Table of lattice parameter a and maximum zone-centre phonon frequency without LO shift, crystals of space group F-43m that contain rhodium

The table below lists lattice parameter a and maximum zone-centre phonon frequency without LO shift for 7 crystals of space group F-43m that contain rhodium. All values were calculated with PET-OMAD-S in UPET.

| crystal | a (Å) | max. phonon at Γ, no LO shift (cm⁻¹) |
|---|---|---|
| LiPtRhBi | 6.361 | 348.35 |
| LiPdRhBi | 6.350 | 338.19 |
| LiMgRhSn | 6.339 | 365.31 |
| LiCuRhBi | 6.302 | 335.22 |
| Li2InRh | 6.226 | 387.75 |
| Li2AlRh | 5.933 | 442.10 |
| Li2GaRh | 5.910 | 430.62 |

The lattice parameter a ranges from 5.910 Å for Li2GaRh to 6.361 Å for LiPtRhBi. Crystals with a higher maximum zone-centre phonon frequency without LO shift mostly have a smaller lattice parameter a. LiPtRhBi and LiCuRhBi do not fit. With 348.35 cm⁻¹ against 335.22 cm⁻¹, LiPtRhBi has the higher maximum zone-centre phonon frequency without LO shift. Its lattice parameter a, 6.361 Å, is nonetheless larger than that of LiCuRhBi, 6.302 Å. The 3 crystals that contain bismuth have a mean lattice parameter a of 6.338 Å. The others average 6.102 Å.